Crystals that contain arsenic and their calculated shear modulus, c-axis thermal expansion coefficient at 300 K, elastic constant C12 and elastic constant C11

This brief covers 10 crystals that contain arsenic. Their shear modulus, c-axis thermal expansion coefficient at 300 K, elastic constant C12 and elastic constant C11, as listed in the table, were calculated with PET-OMAD-S in UPET.

```
crystal   structure  shear modulus (GPa)  c-axis thermal expansion coefficient at 300 K (×10⁻⁶/K)  C12 (GPa)  C11 (GPa)
VAs       NiAs type                97.86                                                      0.0       75.2      203.0
AlB2As3       I-4m2                62.06                                                     17.1       43.7      186.4
Al2AsP         R-3m                43.26                                                    -23.9       59.4      145.5
BaAgAs        P-6m2                26.64                                                     28.4       40.6      106.0
Ga4SbAs3       P3m1                32.89                                                      8.9       40.0      103.8
SrCd2As2      P-3m1                28.50                                                     19.2       35.0      100.7
GaInAs2         R3m                28.93                                                     10.0       37.4      100.3
AlIn2As3       P3m1                27.28                                                      2.9       38.8       99.2
BaLiAs        P-6m2                20.50                                                     27.5       21.8       69.2
K4CdAs2        R-3m                 7.18                                                     87.3        8.4       26.1
```

The largest c-axis thermal expansion coefficient at 300 K in the table belongs to K4CdAs2 (87.3 ×10⁻⁶/K). The smallest belongs to Al2AsP (-23.9 ×10⁻⁶/K). Crystals with a larger c-axis thermal expansion coefficient at 300 K tend to have a lower shear modulus.

The tendency does not hold for AlB2As3 compared with AlIn2As3. Although the c-axis thermal expansion coefficient at 300 K of AlB2As3 is larger, 17.1 ×10⁻⁶/K as opposed to 2.9 ×10⁻⁶/K, its shear modulus of 62.06 GPa is higher than the 27.28 GPa of AlIn2As3. The 3 crystals that contain aluminium have a mean c-axis thermal expansion coefficient at 300 K of -1.3 ×10⁻⁶/K, compared with 25.9 ×10⁻⁶/K for the rest.